## Table: minimum direct gaps, crystals of space group P4/mmm

Calculated minimum direct gaps for 11 crystals of space group P4/mmm (LDA, ABINIT 10.8.3). The crystal structures used here come from relaxations done with PBEsol. The column of mean atomic mass was worked out from the formulae, not calculated.

| crystal | mean atomic mass (u) | minimum direct gap (eV) |
|---|---|---|
| Na4H3F | 14 | 4.377 |
| Mg2HfTiO6 | 37 | 1.093 |
| SrHfAl2O6 | 42 | 2.743 |
| BaSrTi2O6 | 42 | 2.020 |
| BaTi2SnO6 | 45 | 1.548 |
| NaAgCl2 | 50 | 3.174 |
| WTeO6 | 51 | 1.054 |
| Ba2TiPbO6 | 63 | 1.158 |
| BaSn2PbO6 | 68 | 1.759 |
| BaHf2PbO6 | 80 | 3.485 |
| RbKIBr | 83 | 3.751 |

In this table the mean atomic mass and the minimum direct gap show no clear relation. The 8 crystals that contain oxygen have a mean minimum direct gap of 1.857 eV, the others one of 3.767 eV. The largest minimum direct gap in the table is that of Na4H3F (4.377 eV), the smallest that of WTeO6 (1.054 eV). NaAgCl2 and WTeO6 have nearly the same mean atomic mass (50 u and 51 u) but clearly different minimum direct gaps (3.174 eV and 1.054 eV).